Below are the elastic constant C12 and shear modulus of 10 crystals of three elements. The calculations used PET-OMat-S as implemented in UPET.

```
crystal	C12 (GPa)	shear modulus (GPa)
GaIn2P3 (I-4m2)	24.4	36
Fe2PdPt5 (I4/mmm)	101.3	79
Ta2CoW (Heusler)	149.3	91
ZrTi3B8 (P6/mmm)	64.5	233
Ti2CoCu (P4/nmm)	111.7	61
CuGeTe2 (P4/mmm)	61.4	21
Al2GaAs3 (P3m1)	37.8	40
Si2SnC3 (P6_3mc)	83.6	126
MgSnAs2 (R3m)	37.3	18
Li2CuGe (F-43m)	48.4	42
```

The elastic constant C12 is highest for Ta2CoW, at 149.3 GPa, and lowest for GaIn2P3, at 24.4 GPa. There is a tendency for the shear modulus to be higher when the elastic constant C12 is higher. The tendency does not hold for Ti2CoCu and ZrTi3B8. Although Ti2CoCu has a higher elastic constant C12 (111.7 GPa against 64.5 GPa), its shear modulus of 61 GPa is lower than the 233 GPa of ZrTi3B8.